The volume per atom and maximum zone-centre phonon frequency without LO shift of 7 crystals of space group P6_3/mmc are given in the table below. None of these values is measured: each was calculated with MACE-MPA-0 in MACE 0.3.16.

| crystal | volume per atom (Å³) | max. phonon at Γ, no LO shift (cm⁻¹) |
|---|---|---|
| NaAuTe | 28.031 | 141.1 |
| NaGaO2 | 12.727 | 643.9 |
| TaSi | 20.861 | 437.5 |
| MgNb2 | 18.347 | 325.5 |
| Rb3As | 43.782 | 98.0 |
| BaHfS3 | 26.245 | 366.4 |
| AgSi3 | 16.328 | 199.6 |

On the whole, crystals with a higher maximum zone-centre phonon frequency without LO shift have a smaller volume per atom, although the pattern is not perfect. One exception concerns TaSi and AgSi3. The maximum zone-centre phonon frequency without LO shift is higher for TaSi (437.5 cm⁻¹) than for AgSi3 (199.6 cm⁻¹), while the volume per atom of TaSi, at 20.861 Å³, is larger than that of AgSi3, at 16.328 Å³. The maximum zone-centre phonon frequency without LO shift ranges from 98.0 cm⁻¹ for Rb3As up to 643.9 cm⁻¹ for NaGaO2.